### Results for crystals of three elements: volume per atom and density

This table collects the volume per atom and density of 14 crystals of three elements. The values come from PBE calculations carried out in VASP. The mean atomic mass is not a computed result. It follows from the chemical formula.

| crystal | structure | mean atomic mass (u) | volume per atom (Å³) | density (g/cm³) |
|---|---|---|---|---|
| PtSiGe4 | I422 | 86 | 18.0 | 7.88 |
| HfTi3N4 | Pm-3m | 47 | 10.2 | 7.67 |
| Li2TaO3 | I4/mmm | 40 | 9.7 | 6.93 |
| In2GeO6 | Fm-3m | 44 | 11.2 | 6.57 |
| Zr2NbC3 | Cmmm | 52 | 13.6 | 6.33 |
| HfTi2S4 | P-1 | 57 | 18.2 | 5.25 |
| HfMoTe5 | F-43m | 130 | 41.7 | 5.19 |
| MgZr2N2 | P4/mmm | 47 | 16.0 | 4.87 |
| Ga3As2P | I-4m2 | 65 | 22.8 | 4.74 |
| RbLi3Rh | Pm-3m | 42 | 21.2 | 3.28 |
| BaHgI4 | P-6 | 141 | 74.3 | 3.15 |
| Sc2AlP3 | P-4m2 | 35 | 21.9 | 2.65 |
| Na2Te2H | Pbam | 60 | 42.8 | 2.35 |
| Mg2BeS3 | I4mm | 26 | 20.4 | 2.09 |

The density ranges from 2.09 g/cm³ for Mg2BeS3 to 7.88 g/cm³ for PtSiGe4. Where the volume per atom is larger, the density is mostly lower. HfMoTe5 and Mg2BeS3 depart from this. HfMoTe5 has the larger volume per atom (41.7 Å³ against 20.4 Å³), yet its density is higher (5.19 g/cm³ against 2.09 g/cm³). With a mean atomic mass of 130 u against 26 u for Mg2BeS3, HfMoTe5 is the denser of the two. Its larger volume per atom does not offset this. Density is the ratio of mean atomic mass to volume per atom. With almost equal volumes per atom, 18.0 Å³ for PtSiGe4 and 18.2 Å³ for HfTi2S4, the two crystals still differ markedly in density: 7.88 g/cm³ against 5.25 g/cm³.